Using MACE 0.3.16 and MACE-MPA-0, I worked out the mean nearest-neighbour distance and density of 14 crystals of space group Pmm2. The results are gathered in the table. The mean atomic mass is not a result of the calculations. I read it off the formula.

| crystal | mean nearest-neighbour distance (Å) | density (g/cm³) | mean atomic mass (u) |
|---|---|---|---|
| RhIr5 | 2.72 | 20.491 | 177.34 |
| FeCuRe2 | 2.63 | 15.284 | 122.95 |
| ScGe2Bi3Te4Se4 | 2.83 | 6.331 | 117.39 |
| AlAg6Pb | 2.89 | 9.632 | 110.18 |
| CdHgSeS | 2.62 | 6.146 | 106.01 |
| Nb3Zn | 2.67 | 8.209 | 86.02 |
| CsInSO | 2.43 | 4.355 | 73.95 |
| CdCuSeS | 2.39 | 5.097 | 71.75 |
| Zr2HfTiSi4 | 2.67 | 6.295 | 65.14 |
| Fe3Ni5 | 2.49 | 8.423 | 57.62 |
| K2TaNbS6 | 2.53 | 3.576 | 54.44 |
| Al6Co2NiCuAg2 | 2.51 | 6.314 | 51.48 |
| Sr2ZrSnO6 | 2.20 | 5.570 | 48.12 |
| Al3InAsP3 | 2.43 | 3.325 | 45.45 |

The highest density in the table belongs to RhIr5, at 20.491 g/cm³, and the lowest to Al3InAsP3, at 3.325 g/cm³. Crystals with a higher mean atomic mass mostly turn out to have a higher density as well. CdHgSeS and Fe3Ni5 break the pattern. With 106.01 u, CdHgSeS has the higher mean atomic mass (against 57.62 u for Fe3Ni5), while its density of 6.146 g/cm³ is lower than the 8.423 g/cm³ of Fe3Ni5. Although the atoms of CdHgSeS are heavier than those of Fe3Ni5, it ends up less dense. Each atom in CdHgSeS occupies 28.64 Å³, while in Fe3Ni5 it occupies 11.36 Å³, and with density defined as mean atomic mass over volume per atom, this difference in volume decides the matter. If I separate the 4 crystals that contain sulfur from the others, their mean density comes to 4.793 g/cm³, compared with 8.987 g/cm³.

A calculation of this kind cannot settle whether every crystal here can be made, and a few of them exist only on paper.